The following table gives lattice parameter c and density for 6 crystals of space group P6_222. Each value is a calculated one. The method is PW91, and the program is VASP 6.6.1.

| crystal | c (Å) | density (g/cm³) |
|---|---|---|
| TaGe2 | 6.820 | 10.890 |
| NbSi2 | 6.627 | 5.541 |
| TaSi2 | 6.603 | 8.889 |
| TiSi2 | 6.597 | 4.037 |
| CrSi2 | 6.371 | 5.009 |
| VSi2 | 6.370 | 4.614 |

The lattice parameter c tends to follow the density. When the density is higher, the lattice parameter c is mostly larger. TaSi2 and NbSi2 break the pattern. The density is 8.889 g/cm³ for TaSi2 and 5.541 g/cm³ for NbSi2. The lattice parameter c is 6.603 Å for TaSi2 and 6.627 Å for NbSi2, so that of TaSi2 is smaller. The smallest lattice parameter c belongs to VSi2 (6.370 Å). The largest belongs to TaGe2 (6.820 Å). Volumes from PW91 are usually slightly larger than measured ones, so densities are slightly too low.